### Table of Young's modulus, minimum direct gap and lattice parameter a for crystals with the rock-salt structure

Below are the Young's modulus, minimum direct gap and lattice parameter a for 10 crystals with the rock-salt structure. I computed every value with PBEsol in ABINIT.

```
crystal  Young's modulus (GPa)  minimum direct gap (eV)   a (Å)
PbSe                     76.76                    0.172  6.1044
SrS                      85.91                    2.771  5.9697
RbH                      22.00                    2.695  5.9263
GeTe                    109.65                    0.197  5.9096
PbS                      84.26                    0.196  5.9065
LiI                      36.83                    4.341  5.9047
KH                       26.67                    3.251  5.6036
MgSe                    109.52                    2.495  5.4510
LiBr                     46.24                    4.988  5.4098
MgS                     132.24                    3.671  5.1847
```

The minimum direct gap does not follow the Young's modulus in any obvious way here. I get the lowest Young's modulus for RbH (22.00 GPa) and the highest Young's modulus for MgS (132.24 GPa). I split the table: the 3 crystals that contain sulfur average 100.80 GPa in Young's modulus, the remaining ones 61.10 GPa. The Young's modulus hardly separates GeTe from MgSe (109.65 GPa against 109.52 GPa), while the minimum direct gap does: 0.197 eV against 2.495 eV.